The distance to the site's neighbours, maximum gap near the Fermi level and change in volume per atom of point defects in crystals that contain arsenic

I ran PBEsol calculations in VASP 6.6.1 for 9 point defects in crystals that contain arsenic, and the table collects the resulting distance to the site's neighbours, maximum gap near the Fermi level and change in volume per atom.

```
crystal      crystal structure                                             defect  mean distance to neighbours (Å)  max. gap near the Fermi level (eV)  change in volume (%)
Al3As2P                   P3m1                                            3.7% Sn                           2.5821                                1.26                 0.660
Al2Ga2SbAs3               Fmm2                         Mg-doped, cell of 32 atoms                           2.6022                                0.50                 0.780
AlGa2InAs4                  Pm                                           12.5% Se                           2.6192                                0.23                 1.544
AlGa4As5                   I-4                          S-doped, cell of 30 atoms                           2.4657                                0.62                 0.583
Ga3AsP2                 Cmc2_1                                           8.33% Zn                           2.3705                                0.97                -0.458
GaAl3As4                 P-43m                         Zn-doped, cell of 32 atoms                           2.4401                                1.21                -0.198
KNaMg2As2                 Pmm2  12.5% Ge, −1.5% biaxial strain in the (100) plane                           2.7336                                0.74                 0.274
In2AsP                     R3m                         Ru-doped, cell of 28 atoms                           2.3217                                0.25                -1.795
Al3InAs4                    Cm                                           8.33% Zn                           2.4550                                1.12                -0.303
```

The largest distance to the site's neighbours in the table belongs to KNaMg2As2 with 12.5% Ge, at 2.7336 Å, and the smallest to Ru-doped In2AsP, at 2.3217 Å. I see a general tendency for the distance to the site's neighbours to be larger when the change in volume per atom is larger. It is a tendency, not a law. The rule does not hold for Al3As2P with 3.7% Sn compared with KNaMg2As2 with 12.5% Ge. Its change in volume per atom is larger (0.660 % versus 0.274 %), but its distance to the site's neighbours is smaller (2.5821 Å versus 2.7336 Å).